## The work function and density of states near the Fermi level of films with (11-20) faces

Calculations with rev-vdW-DF2 in VASP provided the work function and density of states near the Fermi level of 9 films with (11-20) faces, which are listed in the table below. The crystal structures used in these calculations had previously been relaxed with PBEsol.

| crystal | crystal structure | film | work function (eV) | DOS within 0.2 eV of the Fermi level (states/eV per atom) |
|---|---|---|---|---|
| Cr2Mo5B14(11-20) | – | 11 Å, Cr at the surface | 5.74 | 0.5 |
| Co2NiSi6(11-20) | P-3m1 | 5.7 Å | 5.03 | 0.5 |
| MoP(11-20) | WC type | 9.6 Å | 4.79 | 0.9 |
| WN(11-20) | WC type | 7.1 Å | 4.79 | 0.6 |
| FeCoNi(11-20) | P3m1 | 6.2 Å | 4.62 | 1.2 |
| ThHg2(11-20) | – | 7 Å, Hg at the surface | 4.32 | 1.0 |
| Th3In4Hg2(11-20) | – | 7 Å, In at the surface | 4.16 | 1.1 |
| Li2Mg4CoAu(11-20) | R-3m | 11.3 Å | 3.99 | 0.6 |
| Y(11-20) | hcp | 7.2 Å | 3.13 | 1.9 |

The work function and the density of states near the Fermi level tend to move in opposite directions: where the work function is larger, the density of states near the Fermi level is mostly lower. FeCoNi(11-20) and Li2Mg4CoAu(11-20) run against this tendency. FeCoNi(11-20) has the larger work function of the two (4.62 eV and 3.99 eV), while its density of states near the Fermi level is higher (1.2 states/eV per atom and 0.6 states/eV per atom).